The table below lists the defect formation energy and density of states near the Fermi level of 20 point defects in crystals that contain oxygen. All values were calculated with r2SCAN in VASP.

```
crystal	crystal structure	defect	defect formation energy (eV)	DOS within 0.4 eV of the Fermi level (states/eV per atom)
IrBiO4	C2/c	O vacancy (2-fold site), cell of 35 atoms	3.02	0.52
Ti2NbWO8	Pm	O vacancy (site 4 of 8), cell of 23 atoms	5.80	0.32
BaSrTa2O6	P4/mmm	Ta vacancy, cell of 29 atoms	0.40	0.11
ZrHfTa2O8	Pm	Ta vacancy (site 1 of 2), cell of 23 atoms	2.29	0.30
TiIr2WO8	Immm	O vacancy (next to 2 Ir and 1 Ti), cell of 23 atoms	3.85	0.30
CaNi3O4	Pm-3n	O vacancy, cell of 31 atoms	4.48	0.39
Sc3InO	Pm-3m	In vacancy, cell of 34 atoms	3.67	0.70
SrPd3O4	Pm-3n	Sr-on-Pd antisite, cell of 32 atoms	-2.92	0.16
Mg2ZnHgO4	P4/mmm	Mg vacancy, cell of 31 atoms	4.00	0.12
Zr4O	Pm-3m	Zr vacancy (12-fold site), cell of 39 atoms	1.26	0.78
CaCd3O4	P4/mmm	Cd vacancy (site 2 of 2), cell of 31 atoms	4.90	0.44
CdO	rock salt	Li interstitial, cell of 33 atoms	-0.13	0.04
Bi2TeO2	I4/mmm	Te interstitial, cell of 26 atoms	3.82	0.03
YWO4	Cmmm	O vacancy (4-fold site), cell of 23 atoms	4.05	0.12
Y2BiO2	I4/mmm	Y vacancy, cell of 24 atoms	7.81	0.23
Ba2NaTa3O9	P-3m1	Ba interstitial, cell of 31 atoms	10.61	0.21
TiIrO4	Cmmm	O vacancy (next to 2 Ir and 1 Ti), cell of 23 atoms	3.81	0.41
NaTiO2	R3m	O vacancy (3-fold site), cell of 27 atoms	6.26	0.45
CsO2	I4/mmm	O vacancy, cell of 23 atoms	0.50	1.76
Zr2CO	P4/mmm	Zr vacancy (next to 4 C and 2 O), cell of 31 atoms	4.01	0.31
```

The density of states near the Fermi level does not follow the defect formation energy in any recognizable way across the crystals listed. The highest density of states near the Fermi level in the table belongs to the O vacancy in CsO2, with 1.76 states/eV per atom. The lowest density of states near the Fermi level is that of the Te interstitial in Bi2TeO2, with 0.03 states/eV per atom. The defects are treated as neutral, and their energies refer to the exchange of atoms with the pure elements.